# Band gap and mean nearest-neighbour distance in a set of sheets that contain aluminium

The table covers 7 sheets that contain aluminium. Its columns give the band gap and mean nearest-neighbour distance, computed with PBEsol in the unnamed plane-wave code.

| crystal | band gap (eV) | mean nearest-neighbour distance (Å) |
|---|---|---|
| AlPd5I2 | 0.0 | 2.6790 |
| AlN | 3.0 | 1.7976 |
| Al6TeSe3S2 | 1.9 | 2.4131 |
| Al2GaIn3Se6 | 1.7 | 2.5415 |
| Al5InTeSe3S2 | 1.6 | 2.4231 |
| Li3AlGa2S6 | 2.7 | 2.3234 |
| AlIn5Te6 | 1.7 | 2.7498 |

Here mean nearest-neighbour distance and band gap mostly move in opposite directions. A larger mean nearest-neighbour distance usually comes with a smaller band gap. AlIn5Te6 and Al5InTeSe3S2 break the pattern. With 2.7498 Å against 2.4231 Å, AlIn5Te6 has the larger mean nearest-neighbour distance. Its band gap of 1.7 eV is larger than the 1.6 eV of Al5InTeSe3S2. The band gap ranges from 0.0 eV for AlPd5I2 to 3.0 eV for AlN.